Calculations with HSE06, run in the unnamed code, provide the change in volume per atom and distance to the site's neighbours of the 8 point defects in crystals that contain platinum below.

| crystal | crystal structure | defect | change in volume (%) | mean distance to neighbours (Å) |
|---|---|---|---|---|
| Pt2Ge | P31m | Zn-doped, cell of 54 atoms | -0.064 | 2.59 |
| AlCuPt2 | P4/mmm | 12.5% Si | -0.257 | 2.68 |
| AlPt3 | P4/mbm | 12.5% Zn | 0.084 | 2.70 |
| CuPt7 | Fm-3m | Au-doped, cell of 32 atoms | 0.554 | 2.78 |
| VPt3 | I4/mmm | Au-doped, cell of 32 atoms | 0.253 | 2.79 |
| PtSi | Pnma | 25% Pb | 12.170 | 2.88 |
| Ag3Pt | Cu3Au type | Cd-doped, cell of 32 atoms | 0.276 | 2.89 |
| Sc4GaPt3 | R-3m | In-doped, cell of 32 atoms | 1.049 | 3.07 |

The table shows a tendency for the change in volume per atom to be larger when the distance to the site's neighbours is larger. One exception involves AlCuPt2 with 12.5% Si and Zn-doped Pt2Ge. The distance to the site's neighbours of AlCuPt2 with 12.5% Si (2.68 Å) exceeds that of Zn-doped Pt2Ge (2.59 Å), while its change in volume per atom (-0.257 %) is smaller than that of Zn-doped Pt2Ge (-0.064 %). Of all entries, PtSi with 25% Pb has the largest change in volume per atom (12.170 %) and AlCuPt2 with 12.5% Si the smallest change in volume per atom (-0.257 %).